We run r2SCAN+rVV10 calculations in the unnamed code on 17 crystals that contain vanadium and collect their formation energy, density and mean nearest-neighbour distance in the table below.

```
crystal           formation energy (eV/atom)  density (g/cm³)  mean nearest-neighbour distance (Å)
Li4VCO6 (C2)                         -2.2048             2.71                                 1.66
V2O5 (Pmmn)                          -2.4946             3.50                                 1.69
NbVO5 (Cm)                           -2.6783             4.09                                 1.76
Ti5V (P-62m)                          0.0781             4.87                                 2.79
LaVSe4 (P-6m2)                       -0.9531             5.37                                 2.75
Ti2VCN2 (P3m1)                       -1.5145             5.56                                 2.08
VSiGe (F222)                         -0.2635             6.27                                 2.50
Zr2VWO8 (Cmmm)                       -3.0378             6.31                                 1.97
V8N (P4_2/mnm)                       -0.4037             6.33                                 2.19
VBiSe4 (P-6m2)                       -0.3184             6.60                                 2.71
Zr2VCN2 (P3m1)                       -1.4566             6.81                                 2.20
V2W2Te3S5 (Cm)                       -0.7036             6.85                                 2.45
BiVO4 (P4/nbm)                       -2.1191             7.19                                 1.85
V2InN (P6_3/mmc)                     -0.7447             7.42                                 2.22
V3Rh5 (Amm2)                         -0.3954            10.41                                 2.61
V2CrRh5 (Amm2)                       -0.3412            10.42                                 2.62
Hf2VCN2 (P3m1)                       -1.4818            11.43                                 2.17
```

The mean nearest-neighbour distance runs from 1.66 Å for Li4VCO6 up to 2.79 Å for Ti5V. Formation energy and mean nearest-neighbour distance tend to move together here: a higher formation energy usually comes with a larger mean nearest-neighbour distance.

One exception shows up with VSiGe and LaVSe4: VSiGe has the higher formation energy (-0.2635 eV/atom against -0.9531 eV/atom), and still its mean nearest-neighbour distance is smaller, 2.50 Å against 2.75 Å. The same thing happens with Li4VCO6 and Zr2VWO8. Going from Zr2VWO8 to Li4VCO6, the formation energy rises from -3.0378 eV/atom to -2.2048 eV/atom, and still the mean nearest-neighbour distance of Li4VCO6, at 1.66 Å, is smaller than the 1.97 Å of Zr2VWO8. Look at Ti2VCN2 2.08 Å, Zr2VCN2 2.20 Å, Hf2VCN2 2.17 Å. Only one element changes, down a group, yet the mean nearest-neighbour distance doesn't keep going the same way.

These results leave open whether every crystal in the list can be made, and some of them exist only on paper.